Calculated with MACE-MPA-0 in MACE, the Young's modulus, bulk modulus and mean nearest-neighbour distance of 15 crystals with the spinel structure are collected in the table below.

| crystal | Young's modulus (GPa) | bulk modulus (GPa) | mean nearest-neighbour distance (Å) |
|---|---|---|---|
| Al2CuO4 | 184.98 | 182 | 1.94 |
| Zn2SnO4 | 131.86 | 153 | 2.04 |
| In2CuO4 | 109.94 | 110 | 2.10 |
| Sc2ZnO4 | 182.97 | 158 | 2.07 |
| MnGa2O4 | 151.73 | 161 | 2.04 |
| SiSn2N4 | 304.32 | 196 | 1.93 |
| Ga2CuO4 | 134.35 | 145 | 2.00 |
| V2HgS4 | 71.52 | 71 | 2.46 |
| TiNi2O4 | 191.75 | 169 | 1.92 |
| PdRh2O4 | 41.12 | 165 | 2.08 |
| V2ZnSe4 | 56.42 | 67 | 2.49 |
| Lu2ZnS4 | 78.44 | 69 | 2.48 |
| Ni2CuTe4 | 58.43 | 64 | 2.57 |
| CaY2Se4 | 21.80 | 43 | 2.85 |
| Mg2SiO4 | 267.06 | 161 | 1.80 |

CaY2Se4 has the largest mean nearest-neighbour distance, 2.85 Å, while Mg2SiO4 has the smallest, 1.80 Å. As the Young's modulus increases, the mean nearest-neighbour distance mostly decreases. Lu2ZnS4 and PdRh2O4 run against this tendency: Lu2ZnS4 has the higher Young's modulus (78.44 GPa against 41.12 GPa), yet its mean nearest-neighbour distance is larger, 2.48 Å against 2.08 Å. Likewise, the Young's modulus of Sc2ZnO4 is higher than that of Ga2CuO4, 182.97 GPa against 134.35 GPa, yet the mean nearest-neighbour distance of Sc2ZnO4 is larger, 2.07 Å against 2.00 Å. Down the group, the mean nearest-neighbour distance rises without a break: Al2CuO4 1.94 Å, Ga2CuO4 2.00 Å, In2CuO4 2.10 Å.